Here we look at 12 crystals of space group P4/mmm that contain oxygen. The table shows their volume per atom and density. We calculated these values with MACE-MPA-0, using MACE.

```
crystal,volume per atom (Å³),density (g/cm³)
Li4SO,12.0,1.8
SrSc2TiO6,12.9,4.1
GaPb2SbO6,13.2,8.8
SrCuO2,13.6,5.6
Ir2Pb2O5,14.0,11.6
BaSr2Sn3O9,14.1,6.4
BaSrZrSnO6,14.7,6.0
Ba2LaNbO6,17.2,5.8
YBi2BrO4,17.9,7.6
GdBi2BrO4,18.1,8.2
ZrCdSeO2,19.1,5.5
TaBrO2,20.1,6.0
```

- Next, compare the volume per atom with the density. In this table, the two show no clear relation.
- We can compute density from two numbers. The first is the mean atomic mass in u. The second is the volume per atom in Å³. Divide the first by the second and multiply by 1.6605. The result is the density in g/cm³.
- Let us start with the volume per atom. TaBrO2 has the largest volume per atom in the table, at 20.1 Å³. Li4SO has the smallest, at 12.0 Å³.
- Look at Ir2Pb2O5 and BaSr2Sn3O9. They nearly share the same volume per atom: 14.0 Å³ against 14.1 Å³. But the density of Ir2Pb2O5 is 11.6 g/cm³, while that of BaSr2Sn3O9 is 6.4 g/cm³.
- Take the 3 crystals that contain bromine. Their volume per atom averages 18.7 Å³. The other crystals average 14.5 Å³.